Calculated density, band gap and maximum zone-centre phonon frequency without LO shift for crystals of three elements

The table lists the density, band gap and maximum zone-centre phonon frequency without LO shift of 6 crystals of three elements, as calculated with PBE+D3(BJ) in CP2K 2026.2.

```
crystal                    density (g/cm³)  band gap (eV)  max. phonon at Γ, no LO shift (cm⁻¹)
Al2GaAs3 (I-4m2)                     4.211            1.3                                389.53
GaIn2Sb3 (Imm2)                      5.528            0.0                                228.33
In3Sb2P (I-4m2)                      5.349            0.0                                271.95
In2PN (Pmn2_1)                       5.613            0.0                                499.05
NaHgAs (P4/nmm)                      7.114            0.0                                183.20
CsPbI3 (cubic perovskite)            4.699            1.1                                 72.70
```

The highest maximum zone-centre phonon frequency without LO shift in the table is found for In2PN (499.05 cm⁻¹), the lowest for CsPbI3 (72.70 cm⁻¹). The band gap and the maximum zone-centre phonon frequency without LO shift do not appear to be related in any clear way here.